**Crystals of space group P-1, computed volume per atom, bulk modulus and Debye temperature**

Below are volume per atom, bulk modulus and Debye temperature of 19 crystals of space group P-1. The values come from MACE-MPA-0 calculations run in MACE 0.3.16.

```
crystal       volume per atom (Å³)  bulk modulus (GPa)  elastic Debye temperature (K)
Cs2Na2SiO4                  19.365                  31                            194
NaLiAg8Cl10                 21.948                  36                            135
Ba2NaCu2AgO4                18.996                  41                            200
MgZnH4Se2O10                11.350                  49                            396
ZnAl3In                     18.724                  54                            209
LiZnP2HO7                   10.755                  60                            444
Ba3Sn2B6O16                 12.983                  68                            370
Li4SnO4                     10.882                  74                            502
Ba2ZrHfAg4O8                18.728                  81                            264
In2AsO5                     13.920                  82                            367
PdPtAs4                     20.417                  99                            285
HfTiSn2O8                   12.129                 191                            532
Ti2GeSnO8                   10.898                 193                            662
Hf2TiNbO8                   12.180                 195                            497
Sc8AlInN10                  11.316                 199                            803
ZrSi2GeO8                    9.577                 226                            805
Cr2WMoSi8                   12.888                 231                            704
HfSi2GeO8                    9.443                 240                            743
TiSi2GeO8                    9.031                 241                            919
```

- At the top of the bulk modulus range is TiSi2GeO8 with 241 GPa. At the bottom is Cs2Na2SiO4 with 31 GPa.
- Bulk modulus and Debye temperature tend to rise together: where bulk modulus is higher, Debye temperature is usually higher.
- The tendency does not hold for Ba2ZrHfAg4O8 and MgZnH4Se2O10. Despite a higher bulk modulus (81 GPa against 49 GPa), Ba2ZrHfAg4O8 has a lower Debye temperature, 264 K against 396 K.
- Down the group, bulk modulus does not change in one direction: TiSi2GeO8 241 GPa, ZrSi2GeO8 226 GPa, HfSi2GeO8 240 GPa.